# Fermi velocity and density of states near the Fermi level in crystals that contain tungsten

This table gives calculated values of the Fermi velocity and density of states near the Fermi level for 8 crystals that contain tungsten. The calculations were carried out with PBEsol in PySCF. Structural relaxation was done separately, with PBE, before the properties were calculated. The mean atomic mass needs no calculation, since it is determined by the formula of each crystal.

<table>
<tr><th>crystal</th><th>structure</th><th>mean atomic mass (u)</th><th>mean Fermi velocity (×10⁵ m/s)</th><th>DOS within 0.2 eV of the Fermi level (states/eV per atom)</th></tr>
<tr><td>NbW</td><td>CsCl type</td><td>138.37</td><td>7.8</td><td>0.62</td></tr>
<tr><td>WMo</td><td>Cmmm</td><td>139.90</td><td>7.6</td><td>0.53</td></tr>
<tr><td>WMo</td><td>Imma</td><td>139.90</td><td>7.2</td><td>0.52</td></tr>
<tr><td>TaW</td><td>CsCl type</td><td>182.39</td><td>6.8</td><td>0.73</td></tr>
<tr><td>TaW</td><td>Cmmm</td><td>182.39</td><td>6.3</td><td>0.76</td></tr>
<tr><td>NbW</td><td>Cmme</td><td>138.37</td><td>6.0</td><td>0.64</td></tr>
<tr><td>WMoSb2</td><td>P-6m2</td><td>130.83</td><td>5.0</td><td>0.52</td></tr>
<tr><td>HfWN2</td><td>P-6m2</td><td>97.59</td><td>2.7</td><td>0.29</td></tr>
</table>

As a rule, though not without exceptions, the crystals whose mean atomic mass is higher are also those whose density of states near the Fermi level is higher. Not every pair follows this rule. With 139.90 u against 138.37 u, WMo (Cmmm) has a higher mean atomic mass than NbW (Cmme), but its density of states near the Fermi level is lower: 0.53 states/eV per atom compared with 0.64 states/eV per atom. Among the crystals in the table, TaW (Cmmm) has the highest density of states near the Fermi level, at 0.76 states/eV per atom, and HfWN2 the lowest, at 0.29 states/eV per atom.